# Computed minimum optical phonon frequency, mean nearest-neighbour distance and Debye temperature for a set of crystals that contain indium

The table below lists the minimum optical phonon frequency, mean nearest-neighbour distance and Debye temperature of 11 crystals that contain indium. All values were calculated with PET-OMAD-S+D3(BJ) in UPET.

| crystal | structure | min. optical phonon at Γ (cm⁻¹) | mean nearest-neighbour distance (Å) | elastic Debye temperature (K) |
|---|---|---|---|---|
| ScInN2 | I4_1/amd | 148.4 | 2.21 | 610.0 |
| Sc2GaIn2N5 | R3m | 79.3 | 2.21 | 573.4 |
| AlGaInAs3 | Cm | 52.6 | 2.46 | 284.4 |
| ScIn2N3 | Cmc2_1 | 90.5 | 2.10 | 365.6 |
| Y3Sc2InN6 | P-3m1 | 79.6 | 2.31 | 626.3 |
| ScAlIn2N4 | Cm | 90.2 | 1.99 | 443.5 |
| In5As2P3 | Imm2 | 44.3 | 2.54 | 262.9 |
| Al4InP5 | R3m | 46.7 | 2.36 | 433.6 |
| In4GeBi2Te | I-42m | 17.1 | 2.70 | 146.2 |
| ScAl2InN4 | P-42m | 172.8 | 1.96 | 569.5 |
| Y2Al2In3N7 | R3m | 61.0 | 2.24 | 560.9 |

Broadly speaking, the Debye temperature increases with the minimum optical phonon frequency in this set, so that a higher minimum optical phonon frequency generally means a higher Debye temperature. The trend does not hold for ScIn2N3 and Sc2GaIn2N5. Although the minimum optical phonon frequency of ScIn2N3 is higher (90.5 cm⁻¹ compared with 79.3 cm⁻¹), its Debye temperature of 365.6 K is lower than the 573.4 K of Sc2GaIn2N5. ScAl2InN4 and Y3Sc2InN6 likewise do not follow the pattern. Of the two, ScAl2InN4 has the higher minimum optical phonon frequency (172.8 cm⁻¹, compared with 79.6 cm⁻¹ for Y3Sc2InN6). Its Debye temperature, however, is lower, with 569.5 K for ScAl2InN4 and 626.3 K for Y3Sc2InN6. Averaged over the 7 crystals that contain nitrogen, the Debye temperature comes to 535.6 K, compared with 281.8 K for the others.